**On the change in volume per atom and distance to the site's neighbours of point defects in crystals that contain gallium**

The table below lists the change in volume per atom and distance to the site's neighbours of 13 point defects in crystals that contain gallium, as calculated with PET-OMAD-S+D3(BJ) in UPET 0.3.1.

| crystal | crystal structure | defect | change in volume (%) | mean distance to neighbours (Å) |
|---|---|---|---|---|
| GaInO3 | R-3 | 25% Si | -1.34 | 1.84 |
| Ga3InCu4O8 | P2/m | Si-doped, cell of 32 atoms | -1.48 | 1.84 |
| YScGaN3 | P3m1 | 16.7% Ge | -0.26 | 2.11 |
| AlGa3P4 | P-42m | 16.7% Si, +2.4% biaxial strain in the (001) plane | -0.97 | 2.31 |
| GaAs | zinc blende | 25% Si | -0.61 | 2.38 |
| AlGa5As4P2 | Pmm2 | Ge-doped, cell of 24 atoms | 0.19 | 2.39 |
| GaAlSb2 | P3m1 | Ge-doped, cell of 36 atoms | -1.07 | 2.43 |
| Ga2InP3 | I-4m2 | 16.7% Si | 1.03 | 2.45 |
| GaAlP2 | P3m1 | 12.5% Se | 1.50 | 2.49 |
| AlGa2As2P | Imm2 | Sb-doped, cell of 30 atoms | 1.48 | 2.57 |
| AlGaIn2As4 | R3m | Hg-doped, cell of 32 atoms | 1.07 | 2.58 |
| MgGa2SnAs4 | I-42m | Cd-doped, cell of 40 atoms | 0.92 | 2.59 |
| Ga3In2As4P | I-4m2 | 12.5% Se | 0.80 | 2.60 |

The largest change in volume per atom in the table was that of GaAlP2 with 12.5% Se (1.50 %), and the smallest was that of Si-doped Ga3InCu4O8 (-1.48 %). On the whole, where the distance to the site's neighbours was larger, the change in volume per atom was larger too. One exception was Ga3In2As4P with 12.5% Se, whose distance to the site's neighbours of 2.60 Å was larger than the 2.49 Å of GaAlP2 with 12.5% Se, while its change in volume per atom, 0.80 %, was smaller than that of GaAlP2 with 12.5% Se, 1.50 %. A mean change in volume per atom of 0.67 % was found for the 6 crystals that contain phosphorus, against -0.40 % for the rest. Although their distance to the site's neighbours was almost identical, 2.43 Å for Ge-doped GaAlSb2 and 2.45 Å for Ga2InP3 with 16.7% Si, the two differed clearly in change in volume per atom, with -1.07 % against 1.03 %.